We calculated band gaps for 13 crystals that contain sulfur with DD-r2SCANH, using VASP, and put the results in the table below. Before any of this, the crystal structures were relaxed using r2SCAN. The mean atomic mass follows directly from the chemical formula, so no calculation was needed for it.

```
crystal      structure  mean atomic mass (u)  band gap (eV)
Al2S3           I4_1md                  30.0          5.250
Mg2AlCuS4        I-42m                  33.4          4.046
Ga2S3           I4_1md                  47.1          4.493
ZnS        zinc blende                  48.7          3.930
Zn3CdS4          P-43m                  54.6          3.475
SnS2             I-42d                  60.9          3.478
CuSbS2            Pnma                  62.4          1.445
AlAuS2            R-3m                  72.0          2.726
InS               Pnnm                  73.4          2.340
HfS2             Fd-3m                  80.9          1.677
GaAuS2            R-3m                  82.7          1.583
InAuS2            R-3m                  94.0          2.031
IrSbS            P2_13                 115.3          2.059
```

Mean atomic mass and band gap mostly pull in opposite directions in this table. It doesn't hold for IrSbS compared with CuSbS2. Its mean atomic mass is higher (115.3 u against 62.4 u), yet its band gap, at 2.059 eV, is larger than that of CuSbS2, at 1.445 eV. In the series AlAuS2 2.726 eV, GaAuS2 1.583 eV, InAuS2 2.031 eV, only one element changes down its group, but band gap goes up and down. The 3 crystals that contain aluminium have a mean band gap of 4.007 eV, the rest 2.651 eV. Al2S3 has the largest band gap here, 5.250 eV. At the other end is CuSbS2, with 1.445 eV.